Crystals of four elements: band gap, effective hole mass and effective electron mass

Below you will find 6 crystals of four elements, together with their band gap, effective hole mass and effective electron mass. These numbers were calculated using SIESTA and vdW-DF-cx. Note for beginners: the structures were not relaxed with the same method. That step was done beforehand with PBE+D3(BJ). Bear in mind that the mean atomic mass needs no calculation of this kind, since it comes straight from the formula.

\begin{tabular}{lrrrrr}
\hline
crystal & structure & band gap (eV) & hole mass (mₑ) & electron mass (mₑ) & mean atomic mass (u) \\
\hline
AlB3PN3 & Pmm2 & 1.372 & 0.475 & 0.470 & 16.6 \\
GaB3PN3 & Pmm2 & 1.445 & 0.476 & 0.540 & 21.9 \\
Al8Te3Se3S2 & P3m1 & 0.699 & 0.327 & 0.543 & 56.2 \\
ZrHfSnS6 & P3m1 & 0.701 & 0.675 & 0.521 & 64.5 \\
ZrGePb2O6 & Amm2 & 2.061 & 0.531 & 0.405 & 67.4 \\
W3MoSe5S3 & P3m1 & 0.576 & 1.021 & 0.613 & 94.9 \\
\hline
\end{tabular}

As a rule, crystals with a larger effective hole mass also have a higher mean atomic mass, though there are exceptions. Compared with Al8Te3Se3S2, AlB3PN3 has the larger effective hole mass (0.475 mₑ against 0.327 mₑ), yet its mean atomic mass of 16.6 u is lower than the 56.2 u of Al8Te3Se3S2. The largest effective hole mass in this table is that of W3MoSe5S3, 1.021 mₑ, while the smallest is that of Al8Te3Se3S2, 0.327 mₑ.